The table below gives the formation energy and density of 16 crystals of three elements, as calculated with LDA in VASP 6.6.1.

```
crystal              formation energy (eV/atom)  density (g/cm³)
SrMg4Hf (P-6m2)                            0.18              4.1
Mn2Fe5Co3 (P4/mmm)                         0.08              9.1
Co3Pd3Sb2 (P4mm)                          -0.16             11.2
GaInTe3 (Cm)                              -0.17              6.4
AuPdSn4 (P4/mmm)                          -0.28              9.4
In2TeSe (P-3m1)                           -0.36              5.9
Sn3Se2S4 (P-1)                            -0.47              5.2
Sn5Se2S8 (P-3m1)                          -0.49              5.0
Co3Ru2Si10 (I4/mmm)                       -0.50              5.5
NbPtSi2 (P4/mmm)                          -0.55             10.1
TiMoSi2 (P2_1/m)                          -0.59              5.9
MgZnTe2 (P-4m2)                           -0.59              4.8
CsPbI3 (Pnma)                             -1.34              5.8
ZrCrN2 (R-3m)                             -1.41              7.2
Ba4I5Cl3 (Pm)                             -2.42              5.1
La3YO6 (Pm)                               -3.83              6.7
```

Within this table, the formation energy gives no clear indication of the density. The formation energy is highest for SrMg4Hf (0.18 eV/atom) and lowest for La3YO6 (-3.83 eV/atom).